Point defects in crystals that contain titanium: maximum atomic spin moment, substitution energy and distance to the site's neighbours

This table gives calculated values of the maximum atomic spin moment, substitution energy and distance to the site's neighbours for 6 point defects in crystals that contain titanium, with every calculation done in Quantum ESPRESSO at the PBE level.

| crystal | crystal structure | defect | max. spin moment of an atom (μB) | substitution energy (eV) | mean distance to neighbours (Å) |
|---|---|---|---|---|---|
| SrTiO3 | cubic perovskite | Fe-doped, cell of 40 atoms | 3.0 | 6.1 | 1.952 |
| TiTa2NiO8 | Imm2 | Hf-doped, cell of 36 atoms | 1.5 | -0.6 | 2.083 |
| Ti2CdNiO6 | R3 | Bi-doped, cell of 40 atoms | 1.5 | 0.7 | 2.351 |
| HfTiO4 | I-4m2 | N-doped, cell of 30 atoms | 0.6 | 5.5 | 2.071 |
| Sr3Ti2SnO9 | P4/mmm | N-doped, cell of 30 atoms | 0.5 | 5.1 | 2.026 |
| TiGeO4 | P-42_1m | Nb-doped, cell of 24 atoms | 0.2 | 1.4 | 2.009 |

Of all the crystals in the table, Fe-doped SrTiO3 has the largest maximum atomic spin moment at 3.0 μB, while Nb-doped TiGeO4 has the smallest maximum atomic spin moment at 0.2 μB. Knowing the substitution energy of a crystal in this table does not give a clear indication of its maximum atomic spin moment.